# Calculated elastic constant C33 and lattice parameter a of crystals of the CdI2 type

The table lists the elastic constant C33 and lattice parameter a of 9 crystals of the CdI2 type, calculated with SevenNet-0 in SevenNet 0.13.0.

```
crystal  C33 (GPa)  a (Å)
Nb2B           156   3.20
Nb2C           323   3.16
Al2Co          263   2.83
CoAg2          120   2.78
NbMo2          315   4.51
Ag2F           169   3.05
Co2Ni          298   2.48
Li2F            98   2.93
Co2Rh          336   2.60
```

The elastic constant C33 and the lattice parameter a do not appear to be related in any clear way here. A mean lattice parameter a of 3.62 Å is obtained for the 3 crystals that contain niobium, compared with 2.78 Å for the rest.